The maximum shift of a host atom, maximum gap near the Fermi level and outward shift of the neighbours in this table belong to 9 point defects in crystals that contain indium and result from calculations with PBE in Quantum ESPRESSO 7.5.

| crystal | crystal structure | defect | max. shift of a host atom (Å) | max. gap near the Fermi level (eV) | mean outward shift of neighbours (Å) |
|---|---|---|---|---|---|
| Al3InN4 | Pm-3m | Al vacancy, cell of 31 atoms | 0.21 | 2.4 | 0.2 |
| InAlN2 | Pmn2_1 | Al-on-In antisite, cell of 32 atoms | 0.23 | 1.2 | -0.2 |
| Sc3In2N5 | C2/m | Sc-on-In antisite, cell of 30 atoms | 0.09 | 1.1 | -0.1 |
| AlInP2 | R3m | P vacancy (next to 3 Al and 1 In), cell of 27 atoms | 0.89 | 0.9 | -0.1 |
| InAgO2 | R-3m | In vacancy, cell of 27 atoms | 0.28 | 0.8 | 0.3 |
| VInO4 | P2/c | V vacancy, cell of 23 atoms | 0.44 | 0.8 | 0.3 |
| ScInN2 | C2/m | N vacancy (next to 3 In and 3 Sc), cell of 23 atoms | 0.17 | 0.6 | 0.0 |
| GaInP2 | R3m | Ga-on-In antisite, cell of 28 atoms | 0.15 | 0.6 | -0.1 |
| In2AsP | P-4m2 | P vacancy, cell of 31 atoms | 0.23 | 0.5 | -0.2 |

The Al vacancy in Al3InN4 has the largest maximum gap near the Fermi level in the table, 2.4 eV, and the P vacancy in In2AsP has the smallest, 0.5 eV. The outward shift of the neighbours goes up and down with no clear dependence on the maximum gap near the Fermi level. The mean maximum gap near the Fermi level is 1.5 eV for the 3 crystals that contain aluminium and 0.7 eV for the rest.